The table below lists the density of states near the Fermi level, mean nearest-neighbour distance and net spin moment per atom of 7 crystals of space group Cmmm. I calculated all values with PBEsol in the unnamed plane-wave code.

| crystal | DOS within 0.2 eV of the Fermi level (states/eV per atom) | mean nearest-neighbour distance (Å) | net moment per atom (μB) |
|---|---|---|---|
| MnCrO4 | 0.35 | 1.8736 | 0.15 |
| BaNi3O4 | 0.64 | 1.9651 | 0.21 |
| BaCu3O4 | 0.32 | 2.0213 | 0.06 |
| VPF | 0.54 | 2.1150 | 0.37 |
| Fe7Co | 0.88 | 2.4199 | 2.22 |
| Fe4Co3Pt | 0.88 | 2.4413 | 2.02 |
| CoMo7 | 0.86 | 2.6540 | 0.21 |

The mean density of states near the Fermi level is 0.87 states/eV per atom among the 3 crystals that contain cobalt and 0.46 states/eV per atom among the others. In most cases, the crystal with the larger net spin moment per atom also has the higher density of states near the Fermi level. One counterexample is VPF compared with CoMo7. Its net spin moment per atom is larger (0.37 μB versus 0.21 μB), while its density of states near the Fermi level is lower (0.54 states/eV per atom versus 0.86 states/eV per atom).